### Calculated band gap, electron affinity and ionisation energy of films that contain hafnium

Calculations with HSE06@PBE in GPAW gave the band gap, electron affinity and ionisation energy of the 8 films that contain hafnium shown below. Relaxation of the structures was done separately, with PBEsol, before the present calculations.

```
crystal          crystal structure                    film  band gap (eV)  electron affinity (eV)  ionisation energy (eV)
Hf5S2O8(100)                     –  12 Å, S at the surface          2.665                   4.455                     7.1
ZrHfSO3(010)                     –  10 Å, S at the surface          3.699                   3.955                     7.7
HfSiO4(110)                  F-43m                   5.8 Å          2.697                   3.953                     6.7
HfSO(001)                    P2_13                   5.6 Å          3.761                   2.616                     6.4
HfO2(001)                 P4_2/mnm                   4.8 Å          4.112                   1.850                     6.0
Cs2HfS3(010)                P2_1/m                   3.9 Å          3.668                   1.585                     5.3
HfNF(110)             half-Heusler                  12.7 Å          4.323                   1.447                     5.8
CaHfO2F2(11-20)                R3m                   3.7 Å          5.772                   1.281                     7.1
```

CaHfO2F2(11-20) shows the largest band gap of the set, 5.772 eV, and Hf5S2O8(100) the smallest, 2.665 eV. A larger electron affinity generally goes with a smaller band gap. HfSO(001) and Cs2HfS3(010) depart from this. HfSO(001) has the larger electron affinity (2.616 eV against 1.585 eV), yet its band gap is larger (3.761 eV against 3.668 eV).